# Worked example: band gaps of crystals of space group Pm

This exercise uses 8 crystals of space group Pm. Their band gaps come from calculations with HSE06 in VASP. The crystal structures were relaxed beforehand with r2SCAN. The mean atomic mass was worked out from the formula. It is not a result of the calculations.

| crystal | mean atomic mass (u) | band gap (eV) |
|---|---|---|
| ZrTi3O8 | 30.23 | 4.516 |
| Ti3SiO8 | 24.97 | 4.288 |
| Ta3NbO10 | 56.84 | 4.268 |
| ScGa3N4 | 38.77 | 3.452 |
| ZnGa2In2CdO8 | 48.20 | 2.545 |
| Si5Ge7 | 54.07 | 1.001 |
| Si10GeSn | 39.35 | 0.818 |
| Cd5Hg3Te8 | 136.54 | 0.727 |

Sort the crystals by mean atomic mass. The band gap then mostly falls. So a higher mean atomic mass tends to mean a smaller band gap. Ta3NbO10 has a higher mean atomic mass than Si10GeSn (56.84 u against 39.35 u). Yet its band gap is larger: 4.268 eV against 0.818 eV. The band gap ranges from 0.727 eV for Cd5Hg3Te8 to 4.516 eV for ZrTi3O8. On average, the band gap is 3.904 eV for the crystals that contain oxygen, of which there are 4. It is 1.499 eV for the rest.